The table below contains 9 films with (110) faces. For each of them it gives the minimum direct gap and electron affinity, which were calculated with LDA using CP2K. The crystal structures had been relaxed with PBE before these calculations were made.

```
crystal       crystal structure              film  minimum direct gap (eV)  electron affinity (eV)
ZrGeTe4(110)             Cmc2_1             7.7 Å                      0.4                     4.6
NaAlAsI(110)               Fmmm             5.9 Å                      0.7                     3.9
InN(110)            zinc blende             5.3 Å                      0.8                     5.0
SiC(110)            zinc blende  20.1 Å, H-capped                      1.6                     3.5
Cs2HgO2(110)             I4/mmm             6.4 Å                      2.0                     1.7
SiGe(110)           zinc blende   4.0 Å, H-capped                      2.2                     2.7
MgZnTe2(110)             Pmc2_1             3.9 Å                      2.4                     3.4
Na4H3F(110)              P4/mmm             4.8 Å                      3.2                     1.4
LaOF(110)          half-Heusler            10.2 Å                      4.0                     1.2
```

LaOF(110) has the largest minimum direct gap in this set, 4.0 eV, while ZrGeTe4(110) has the smallest, 0.4 eV. Looking at the minimum direct gap and the electron affinity side by side, one tends to fall as the other rises. MgZnTe2(110) and Cs2HgO2(110) go against this tendency. The minimum direct gap of MgZnTe2(110) (2.4 eV) is larger than that of Cs2HgO2(110) (2.0 eV), yet its electron affinity (3.4 eV) is larger than the electron affinity of Cs2HgO2(110) (1.7 eV).